**Calculated maximum zone-centre phonon frequency without LO shift, density and minimum optical phonon frequency of crystals of space group Amm2**

Below are the calculated maximum zone-centre phonon frequency without LO shift, density and minimum optical phonon frequency of 8 crystals of space group Amm2. All values come from PET-OMat-S calculations in UPET.

```
crystal     max. phonon at Γ, no LO shift (cm⁻¹)  density (g/cm³)  min. optical phonon at Γ (cm⁻¹)
MgV2SnO8                                  826.27             4.09                          -202.38
Zr2TiNbN2                                 542.70             6.63                           -79.85
BaB2C6                                   1388.55             3.11                           -52.13
HfCoSi4                                   412.08             6.82                           -46.81
ZrCoSi4                                   421.71             5.09                           -32.31
CoPt5Si2Ge                                409.48            14.61                            35.30
Cd3CoS4                                   296.41             4.53                            45.24
TiCoSi4                                   419.04             4.61                            63.14
```

In general, the minimum optical phonon frequency is lower where the maximum zone-centre phonon frequency without LO shift is higher. TiCoSi4 does not follow this tendency: its maximum zone-centre phonon frequency without LO shift is higher than that of CoPt5Si2Ge (419.04 cm⁻¹ compared with 409.48 cm⁻¹), yet its minimum optical phonon frequency is higher (63.14 cm⁻¹ compared with 35.30 cm⁻¹).

A negative frequency in this table stands for an imaginary phonon mode, which shows that the structure as listed is not stable.